## Calculated minimum direct gaps of crystals that contain oxygen

This table gives calculated minimum direct gaps for 9 crystals that contain oxygen. The method is optPBE-vdW, and the calculations were done in VASP. The structures come from an earlier relaxation with HSE06. The mean atomic mass is given for reference. It is derived from the formula, not computed.

| crystal | structure | minimum direct gap (eV) | mean atomic mass (u) |
|---|---|---|---|
| SiGeO4 | I-4 | 4.9 | 27.45 |
| GeSnO4 | I-4 | 3.1 | 42.56 |
| ZrO2 | P2_1/c | 3.8 | 41.07 |
| TiGeO4 | I-4 | 4.5 | 30.75 |
| Ti3Pb2O8 | C2/m | 2.0 | 52.77 |
| Nb2O5 | C2/m | 2.3 | 37.97 |
| Ba2Sn3O8 | C2/m | 2.9 | 58.37 |
| GeCO4 | I-4 | 5.5 | 24.77 |
| Cd5S4O | I-4m2 | 0.7 | 70.63 |

At one end of the minimum direct gap column stands GeCO4 with 5.5 eV. At the other end stands Cd5S4O with 0.7 eV. The minimum direct gap mostly runs against the mean atomic mass. A higher mean atomic mass usually comes with a smaller minimum direct gap.

GeSnO4 and Nb2O5 go against this. Although GeSnO4 has the higher mean atomic mass of the two (42.56 u and 37.97 u), its minimum direct gap of 3.1 eV is larger than the 2.3 eV of Nb2O5. The mean minimum direct gap is 4.5 eV for the 4 crystals that contain germanium and 2.3 eV for all others.